Calculated ionisation energy, electron affinity and band gap of sheets that contain zirconium

The calculations cover 15 sheets that contain zirconium. They were run with LDA in SIESTA. The table collects the resulting ionisation energy, electron affinity and band gap. Structure relaxation was done separately, with PBE+D3(BJ).

| crystal | form | ionisation energy (eV) | electron affinity (eV) | band gap (eV) |
|---|---|---|---|---|
| ZrMo2O8 | 2 layers | 8.919 | 5.861 | 3.058 |
| Zr2TiSnN4Cl4 | single layer | 6.823 | 5.538 | 1.285 |
| ZrCl2 | single layer | 4.209 | 3.221 | 0.988 |
| ZrHf4S10 | 2 layers | 6.377 | 5.462 | 0.914 |
| ZrS2 | 2 layers | 6.410 | 5.553 | 0.857 |
| ZrSnSe3S | single layer | 6.186 | 5.486 | 0.700 |
| Zr2HfTiS8 | single layer | 6.358 | 5.693 | 0.665 |
| ZrHf3Se8 | single layer | 5.739 | 5.334 | 0.405 |
| Zr2HfSe6 | 2 layers | 5.702 | 5.437 | 0.265 |
| ZrHf2Se6 | 3 layers | 5.684 | 5.423 | 0.261 |
| ZrHfSnSe6 | 2 layers | 6.013 | 5.775 | 0.238 |
| ZrTi2SnS8 | single layer | 6.237 | 6.001 | 0.236 |
| ZrSe3 | single layer | 5.536 | 5.318 | 0.219 |
| ZrHfSe4 | 4 layers | 5.675 | 5.475 | 0.200 |
| ZrSe2 | 5 layers | 5.699 | 5.543 | 0.156 |

- ZrMo2O8 has the highest ionisation energy here, 8.919 eV. ZrCl2 has the lowest, 4.209 eV.
- Crystals with a higher ionisation energy mostly have a larger electron affinity as well. This is a tendency, not a strict rule.
- An exception appears with Zr2TiSnN4Cl4 and ZrHfSnSe6. Of the two, Zr2TiSnN4Cl4 has the higher ionisation energy: 6.823 eV versus 6.013 eV. Its electron affinity, however, is smaller: 5.538 eV versus 5.775 eV.
- Likewise, compare ZrHf4S10 with ZrSe2. The ionisation energy of ZrHf4S10 is 6.377 eV, and that of ZrSe2 is 5.699 eV. The higher ionisation energy belongs to ZrHf4S10. The electron affinity of ZrHf4S10 is nevertheless smaller, with 5.462 eV against 5.543 eV.